Table of c-axis Drude plasma energy and density of states near the Fermi level for crystals of space group P4/mmm that contain silver

The table below lists the c-axis Drude plasma energy and density of states near the Fermi level of 19 crystals of space group P4/mmm that contain silver, as calculated with r2SCAN in the unnamed plane-wave code. The mean atomic mass did not come from the calculations. It was obtained directly from the formula of each crystal.

| crystal | c-axis Drude plasma energy (eV) | DOS within 0.2 eV of the Fermi level (states/eV per atom) | mean atomic mass (u) |
|---|---|---|---|
| Zn2CuAg | 8.67 | 0.23 | 75.5 |
| AgAu2Sn | 6.92 | 0.27 | 155.1 |
| InAg2Au | 7.99 | 0.27 | 131.9 |
| Al3Ag | 7.83 | 0.28 | 47.2 |
| Al3Ni2Ag | 7.01 | 0.31 | 51.0 |
| GaInAg2 | 8.79 | 0.31 | 100.1 |
| In2Ag | 6.70 | 0.31 | 112.5 |
| InAg2Sn | 8.01 | 0.32 | 112.3 |
| InAg2Ge | 7.37 | 0.32 | 100.8 |
| Al5Ag | 7.36 | 0.34 | 40.5 |
| In4NiAg | 6.36 | 0.35 | 104.3 |
| In4AgAu | 7.47 | 0.36 | 127.4 |
| In5Ag | 8.92 | 0.41 | 113.7 |
| Cu2AgIr | 6.19 | 0.56 | 106.8 |
| AgIr2W | 5.74 | 0.73 | 169.0 |
| TiAg3 | 4.61 | 0.75 | 92.9 |
| Y3Zn2Ag | 3.40 | 0.77 | 84.2 |
| La2CuAg | 4.21 | 0.89 | 112.3 |
| NiAgRu2 | 4.82 | 1.21 | 92.2 |

Of the crystals in the table, In5Ag had the highest c-axis Drude plasma energy, at 8.92 eV, and Y3Zn2Ag the lowest, at 3.40 eV. Crystals with a higher c-axis Drude plasma energy tended to have a lower density of states near the Fermi level. One exception was In5Ag, whose c-axis Drude plasma energy of 8.92 eV was higher than the 6.92 eV of AgAu2Sn, while its density of states near the Fermi level, 0.41 states/eV per atom, was higher than that of AgAu2Sn, 0.27 states/eV per atom. Another such case was found for In4AgAu and In2Ag. Of the two, In4AgAu had the higher c-axis Drude plasma energy, at 7.47 eV compared with 6.70 eV for In2Ag, but its density of states near the Fermi level was higher, at 0.36 states/eV per atom against 0.31 states/eV per atom. Averaged over the 8 crystals that contain indium, the c-axis Drude plasma energy was 7.70 eV, and over the remaining ones 6.07 eV.